Surface energy and maximum atomic spin moment of films with (010) faces

We calculated the surface energy and maximum atomic spin moment of 7 films with (010) faces. The method was PBE, and the program was Quantum ESPRESSO.

\begin{tabular}{lrrrr}
\hline
crystal & crystal structure & film & surface energy (J/m²) & max. spin moment of an atom (μB) \\
\hline
FeCo(010) & P2\_1/m & 4.0 Å & 2.255 & 2.765 \\
Ni2Pt(010) & P2\_1/m & 4.0 Å & 2.069 & 0.931 \\
AlCo(010) & C2/m & 3.9 Å & 1.950 & 1.352 \\
CrAs(010) & Pnma & 7.2 Å & 1.189 & 2.785 \\
TiVO4(010) & Pmn2\_1 & 11.1 Å & 0.394 & 0.853 \\
LiCoF4(010) & P2\_1/c & 9.6 Å & 0.325 & 2.918 \\
VBiN2F2(010) & Cmmm & 11.3 Å & 0.173 & 0.881 \\
\hline
\end{tabular}

Knowing the surface energy of a crystal here does not tell us much about its maximum atomic spin moment. Of all crystals here, LiCoF4(010) has the largest maximum atomic spin moment. Its value is 2.918 μB. The smallest maximum atomic spin moment belongs to TiVO4(010), with 0.853 μB.